Listed here are minimum direct gap and electron affinity for 13 films that contain oxygen. The values were obtained from calculations with PBEsol in SIESTA. The crystal structures had been relaxed beforehand with LDA.

| crystal | crystal structure | film | minimum direct gap (eV) | electron affinity (eV) |
|---|---|---|---|---|
| Al2O3(001) | C2/m | 10.9 Å | 2.891 | 3.79 |
| MgSiO3(001) | Pnma | 4.8 Å | 3.701 | 2.43 |
| ScInO3(10-11) | R-3 | 13.2 Å | 2.588 | 3.50 |
| TaNbO5(100) | Pmn2_1 | 3.8 Å | 2.773 | 3.84 |
| LiNbO3(11-20) | R3c | 7.6 Å | 2.622 | 4.39 |
| NaNbO3(11-20) | R3c | 8.1 Å | 2.861 | 4.16 |
| LaTaO4(001) | P2_1/c | 3.8 Å | 4.320 | 1.55 |
| YTaO4(010) | P2/c | 10.7 Å | 4.303 | 3.25 |
| ZrSiO4(110) | I4_1/amd | 7.0 Å | 4.361 | 3.42 |
| LaYSc2O6(010) | Cm | 5.1 Å | 3.356 | 0.83 |
| KScO2(11-20) | R-3m | 7.9 Å | 3.108 | 0.36 |
| TiO2(110) | P4_2/mnm | 12.9 Å | 2.043 | 5.20 |
| Au4S3O3(100) | C2 | 12.9 Å | 0.290 | 5.58 |

In general, the minimum direct gap is smaller where the electron affinity is larger. An exception is seen for ZrSiO4(110) and KScO2(11-20): ZrSiO4(110) has the larger electron affinity of the two (3.42 eV against 0.36 eV), yet its minimum direct gap is larger (4.361 eV against 3.108 eV). Another exception is found for NaNbO3(11-20) and ScInO3(10-11). Although NaNbO3(11-20) has the larger electron affinity (4.16 eV against 3.50 eV), its minimum direct gap of 2.861 eV is larger than that of ScInO3(10-11) (2.588 eV). The largest electron affinity in the table is found for Au4S3O3(100) (5.58 eV), the smallest for KScO2(11-20) (0.36 eV).